In the table below, 8 crystals of space group Cm that contain oxygen are listed together with their maximum atomic spin moment, volume per atom and formation energy, which were calculated with PBE+U using VASP. The mean atomic mass in the table is not a result of the calculations but follows from the formula.

<table>
<tr><th>crystal</th><th>mean atomic mass (u)</th><th>max. spin moment of an atom (μB)</th><th>volume per atom (Å³)</th><th>formation energy (eV/atom)</th></tr>
<tr><td>KCoSn3O8</td><td>44.78</td><td>0.00</td><td>13.2</td><td>-1.920</td></tr>
<tr><td>Ti2Nb6VO21</td><td>34.67</td><td>1.04</td><td>13.9</td><td>-3.071</td></tr>
<tr><td>Ga2Ni3O6</td><td>37.41</td><td>1.79</td><td>11.4</td><td>-1.542</td></tr>
<tr><td>MgCo7O8</td><td>35.30</td><td>2.65</td><td>12.2</td><td>-1.509</td></tr>
<tr><td>LiMn3Co2O8</td><td>29.83</td><td>3.86</td><td>10.6</td><td>-1.834</td></tr>
<tr><td>NaTi3FeO8</td><td>26.96</td><td>4.26</td><td>11.5</td><td>-3.008</td></tr>
<tr><td>Li4Ti3Mn5O16</td><td>25.07</td><td>4.41</td><td>10.5</td><td>-2.548</td></tr>
<tr><td>Mg3V8MnO16</td><td>28.26</td><td>4.56</td><td>11.3</td><td>-2.654</td></tr>
</table>

The maximum atomic spin moment ranges from 0.00 μB for KCoSn3O8 to 4.56 μB for Mg3V8MnO16. A larger maximum atomic spin moment tends to go with a lower mean atomic mass in this table. An exception is found in Ga2Ni3O6 and Ti2Nb6VO21: Ga2Ni3O6 has the larger maximum atomic spin moment of the two (1.79 μB against 1.04 μB), yet its mean atomic mass is higher than that of Ti2Nb6VO21 (37.41 u against 34.67 u). For the 3 crystals that contain manganese, the mean maximum atomic spin moment is 4.28 μB. For the remaining crystals it is 1.95 μB.